Crystals of space group Pmn2_1 that contain tellurium and their calculated band gap and lattice parameter a

The table below lists the band gap and lattice parameter a of 7 crystals of space group Pmn2_1 that contain tellurium, which we calculate with PBEsol in the unnamed code. Unlike the other values, the mean atomic mass follows from the formula and requires no calculation.

\begin{tabular}{lrrr}
\hline
crystal & mean atomic mass (u) & band gap (eV) & a (Å) \\
\hline
In2TeS & 97 & 0.56 & 4.192 \\
RuTeSe & 103 & 0.48 & 3.893 \\
FeRuTeC & 74 & 0.00 & 3.225 \\
FeCoTeC & 64 & 0.00 & 3.581 \\
MnCoTeC & 63 & 0.00 & 2.946 \\
OsTeSe & 132 & 0.54 & 3.940 \\
ZnCdTe2 & 108 & 0.84 & 4.413 \\
\hline
\end{tabular}

Where the band gap is larger, the lattice parameter a is mostly larger too. For the crystals that contain carbon, 3 in number, the mean band gap is 0.00 eV, while the remaining crystals average 0.60 eV. The band gaps here come from PBEsol, which usually underestimates them relative to measurement.